Band gap, density and mean nearest-neighbour distance for a set of crystals that contain selenium

Each row of the table is one of 10 crystals that contain selenium, and the columns give its band gap, density and mean nearest-neighbour distance. The numbers were calculated in SIESTA with PBE.

| crystal | band gap (eV) | density (g/cm³) | mean nearest-neighbour distance (Å) |
|---|---|---|---|
| Zn4PtTe4Se (P4mm) | 0.000 | 6.94 | 2.7354 |
| Cu2ZnSnSe4 (I-4) | 0.000 | 5.36 | 2.4756 |
| ZrHfSe4 (Pmmn) | 0.327 | 6.65 | 2.6899 |
| MgCuSe2 (P3m1) | 0.000 | 4.14 | 2.4892 |
| Zn3Hg5SeS7 (P3m1) | 0.000 | 6.23 | 2.4991 |
| Nb2Se3 (P2_1/m) | 0.000 | 6.64 | 2.6084 |
| Cd2TeSe (Pmc2_1) | 0.547 | 5.41 | 2.7395 |
| Mg4TeSeS2 (P2/m) | 0.765 | 3.59 | 2.7219 |
| La2SeO2 (P-3m1) | 2.427 | 6.11 | 2.5680 |
| Sr2MgReSe6 (Fm-3m) | 0.000 | 5.47 | 2.7199 |

The highest density here is that of Zn4PtTe4Se, 6.94 g/cm³, and the lowest is that of Mg4TeSeS2, 3.59 g/cm³. The band gap and the density do not follow each other in any clear way here.